Calculated minimum direct gaps of crystals of two elements

For 11 crystals of two elements, the minimum direct gaps were calculated with r2SCANh, using VASP 6.6.1. The results are given in the table below. The structures used here come from an earlier relaxation with PBEsol. The mean atomic mass is taken from the formula of each crystal and was not calculated.

| crystal | structure | mean atomic mass (u) | minimum direct gap (eV) |
|---|---|---|---|
| CsI | CsCl type | 130 | 5.231 |
| AlN | rock salt | 20 | 7.165 |
| AlP | wurtzite | 29 | 3.452 |
| CaBr2 | fluorite | 67 | 5.014 |
| ScN | P6_3/mmc | 29 | 2.208 |
| Nb2O5 | Pmmn | 38 | 4.033 |
| NaI | CsCl type | 75 | 3.824 |
| TiO2 | P4_2/nmc | 27 | 3.723 |
| Li3As | Fm-3m | 24 | 3.535 |
| Si5Ge | I-4m2 | 36 | 1.245 |
| SnO2 | Fd-3m | 50 | 3.397 |

No consistent pattern links the mean atomic mass to the minimum direct gap here. The largest minimum direct gap in the table belongs to AlN (7.165 eV), and the smallest belongs to Si5Ge (1.245 eV).